Here we collect calculated density and volume per atom for 17 crystals that contain hafnium. The calculations used PET-OMat-S and were run in UPET 0.3.1. No calculation was needed for the mean atomic mass, since it follows from the formula.

```
crystal            density (g/cm³)  volume per atom (Å³)  mean atomic mass (u)
HfTiO4 (I4_1/amd)            6.510                 12.34                  48.4
HfTa2W2C5 (Imm2)            14.434                 11.14                  96.8
ZrHfTi2O8 (I-4m2)            5.480                 12.46                  41.1
MgHf2O5 (Cmcm)               7.114                 13.46                  57.7
HfCuSn (P6_3mc)             10.656                 18.74                 120.2
HfSi3Ge2C2 (Amm2)            5.367                 16.71                  54.0
HfFe2PbO6 (R32)              8.183                 12.04                  59.3
Hf2Ti3N5 (Immm)              8.994                 10.54                  57.1
Hf3CrN4 (P4/mmm)            11.992                 11.14                  80.4
ZrHfS4 (P2_1/c)              4.886                 22.54                  66.3
Zr3HfN4 (C2/m)               8.775                 12.02                  63.5
Hf3TiNb2N6 (C2/m)           10.567                 11.17                  71.1
HfSnS4 (Cmmm)                5.041                 23.36                  70.9
Hf2TaNbSi4 (Pmmm)            9.169                 16.82                  92.9
HfNbN2 (C2/m)               11.005                 11.29                  74.9
ZrHfTi2O8 (Pm)               3.586                 19.04                  41.1
HfW2Mo3N6 (P-3m1)           12.233                 10.39                  76.5
```

Crystals with a larger volume per atom mostly have a lower density, though this is a tendency and not a strict rule. Compare HfCuSn with HfTiO4. Although HfCuSn has the larger volume per atom (18.74 Å³ versus 12.34 Å³), its density of 10.656 g/cm³ is higher than the 6.510 g/cm³ of HfTiO4. Comparing HfCuSn with HfTiO4, the heavier atoms of HfCuSn (120.2 u on average, against 48.4 u) explain why it is denser despite its larger volume per atom. With volumes per atom of 18.74 Å³ and 19.04 Å³, HfCuSn and ZrHfTi2O8 (Pm) are hardly different in this respect. Their densities, 10.656 g/cm³ and 3.586 g/cm³, are clearly apart.